## Gallium-doped crystals: substitution energy and maximum gap near the Fermi level

For 9 gallium-doped crystals, the substitution energy and maximum gap near the Fermi level below were calculated with PBE using SIESTA 5.4.2.

| crystal | crystal structure | defect | substitution energy (eV) | max. gap near the Fermi level (eV) |
|---|---|---|---|---|
| MgZn4CdO6 | P3m1 | Ga-doped, cell of 36 atoms | −0.403 | 0.297 |
| Si3Ge4 | R3m | Ga-doped, cell of 42 atoms | 0.308 | 0.403 |
| CoCl2 | I-42d | Ga-doped, cell of 30 atoms | −0.754 | 0.697 |
| MgTe | wurtzite | Ga-doped, cell of 36 atoms | 1.855 | 1.357 |
| HfGeO4 | Cmmm | Ga-doped, cell of 24 atoms | 0.579 | 1.724 |
| Li2Al3AgO6 | C2/m | Ga-doped, cell of 36 atoms | 3.017 | 2.292 |
| Mg2ZnO3 | Immm | Ga-doped, cell of 30 atoms | 1.486 | 2.414 |
| SnSiO4 | C222_1 | Ga-doped, cell of 24 atoms | 0.669 | 2.878 |
| Al2O3 | R-3c | Ga-doped, cell of 40 atoms | 3.150 | 5.394 |

The substitution energy is highest for Ga-doped Al2O3 and lowest for Ga-doped CoCl2, at 3.150 eV and −0.754 eV. Crystals with a larger maximum gap near the Fermi level mostly have a higher substitution energy. Ga-doped SnSiO4 is an exception: its maximum gap near the Fermi level is larger than that of Ga-doped MgTe (2.878 eV against 1.357 eV), yet its substitution energy is lower (0.669 eV against 1.855 eV).

Each defect is neutral, and its energy is for exchange of atoms with the pure elements.